Fermi velocity and density of states near the Fermi level of crystals of two elements

Calculations with PW91 in FLEUR were carried out for 8 crystals of two elements, and the resulting Fermi velocity and density of states near the Fermi level are collected in the table. Geometries were taken from a previous relaxation with PBEsol.

```json
[
  {"crystal": "LiZn (Fd-3m)", "mean Fermi velocity (×10⁵ m/s)": 10.138, "DOS within 0.2 eV of the Fermi level (states/eV per atom)": 0.30},
  {"crystal": "SmY (NiAs type)", "mean Fermi velocity (×10⁵ m/s)": 0.769, "DOS within 0.2 eV of the Fermi level (states/eV per atom)": 3.92},
  {"crystal": "Ta2W (I4/mmm)", "mean Fermi velocity (×10⁵ m/s)": 5.323, "DOS within 0.2 eV of the Fermi level (states/eV per atom)": 0.93},
  {"crystal": "Fe3Pd (R-3m)", "mean Fermi velocity (×10⁵ m/s)": 2.994, "DOS within 0.2 eV of the Fermi level (states/eV per atom)": 0.90},
  {"crystal": "PtRu3 (Imm2)", "mean Fermi velocity (×10⁵ m/s)": 3.962, "DOS within 0.2 eV of the Fermi level (states/eV per atom)": 1.07},
  {"crystal": "Cu2Pd (P-3m1)", "mean Fermi velocity (×10⁵ m/s)": 7.247, "DOS within 0.2 eV of the Fermi level (states/eV per atom)": 0.41},
  {"crystal": "CoGe (zinc blende)", "mean Fermi velocity (×10⁵ m/s)": 5.028, "DOS within 0.2 eV of the Fermi level (states/eV per atom)": 0.62},
  {"crystal": "MnNi (CsCl type)", "mean Fermi velocity (×10⁵ m/s)": 3.475, "DOS within 0.2 eV of the Fermi level (states/eV per atom)": 0.77}
]
```

In terms of density of states near the Fermi level, SmY comes out on top with 3.92 states/eV per atom, and LiZn at the bottom with 0.30 states/eV per atom. A higher Fermi velocity mostly goes together with a lower density of states near the Fermi level in this table. An exception is found for Ta2W and MnNi: Ta2W has the higher Fermi velocity of the two (5.323 ×10⁵ m/s against 3.475 ×10⁵ m/s), yet its density of states near the Fermi level is higher (0.93 states/eV per atom against 0.77 states/eV per atom).